Films that contain sulfur: band gap and surface energy

Data: band gap and surface energy of 8 films that contain sulfur, each value calculated in the unnamed plane-wave code with r2SCAN+D3(BJ)-ATM.

```
crystal	crystal structure	film	band gap (eV)	surface energy (J/m²)
V5S4(101)	I4/m	5.9 Å	0.00	1.870
NbS(10-10)	NiAs type	8.5 Å	0.00	1.239
AgSbS(100)	Pnma	18.5 Å	0.40	0.386
SrCu2S2(100)	I4/mmm	11.2 Å	0.57	1.098
Cu2GeS3(010)	Cc	17.0 Å	0.70	0.625
Ag3AsS4(100)	Pmn2_1	11.6 Å	1.42	0.445
GaCuS2(100)	Pmn2_1	3.8 Å	1.42	0.461
CsCSN(100)	Pnma	12.3 Å	4.88	0.191
```

The band gap tends to fall as the surface energy rises. Compare Cu2GeS3(010) with AgSbS(100): the surface energy is 0.625 J/m² and 0.386 J/m², so Cu2GeS3(010) has the higher surface energy. The band gap of Cu2GeS3(010) (0.70 eV) is nevertheless larger than that of AgSbS(100) (0.40 eV). Highest value of surface energy: V5S4(101), 1.870 J/m². Lowest value: CsCSN(100), 0.191 J/m².